Crystals of two elements: band gap, linear thermal expansion coefficient at 300 K and density

This log entry collects the band gap, linear thermal expansion coefficient at 300 K and density of 14 crystals of two elements, calculated at the LDA level in Quantum ESPRESSO 7.5.

| crystal | band gap (eV) | linear thermal expansion at 300 K (×10⁻⁶/K) | density (g/cm³) |
|---|---|---|---|
| LiBr (rock salt) | 5.1 | 38.6 | 3.9 |
| Na2O (antifluorite) | 2.2 | 23.4 | 2.6 |
| BaF2 (fluorite) | 6.7 | 14.9 | 5.2 |
| MgS (rock salt) | 2.6 | 14.3 | 2.8 |
| YHg (CsCl type) | 0.0 | 12.5 | 10.1 |
| CdO (rock salt) | 0.0 | 11.7 | 8.5 |
| AlNi (CsCl type) | 0.0 | 11.5 | 6.3 |
| ScS (rock salt) | 0.0 | 11.4 | 3.9 |
| BeTe (zinc blende) | 1.7 | 7.0 | 5.3 |
| ZrN (rock salt) | 0.0 | 5.8 | 7.5 |
| ZnS (zinc blende) | 2.1 | 5.7 | 4.4 |
| VW (CsCl type) | 0.0 | 5.6 | 14.1 |
| NbC (rock salt) | 0.0 | 5.4 | 8.0 |
| NbMo (CsCl type) | 0.0 | 5.2 | 9.8 |

Looking down the linear thermal expansion coefficient at 300 K column, the values run from 5.2 ×10⁻⁶/K for NbMo to 38.6 ×10⁻⁶/K for LiBr. On the whole, band gap and linear thermal expansion coefficient at 300 K rise together. Where the band gap is larger, the linear thermal expansion coefficient at 300 K is mostly larger too. An exception is ZnS against YHg. Its band gap is larger (2.1 eV against 0.0 eV), yet its linear thermal expansion coefficient at 300 K is smaller (5.7 ×10⁻⁶/K against 12.5 ×10⁻⁶/K). A further pair goes against the trend as well. Compared with CdO, BeTe has the larger band gap, 1.7 eV against 0.0 eV, but its linear thermal expansion coefficient at 300 K, at 7.0 ×10⁻⁶/K, is smaller than the 11.7 ×10⁻⁶/K of CdO. Usually LDA gives band gaps below the measured ones.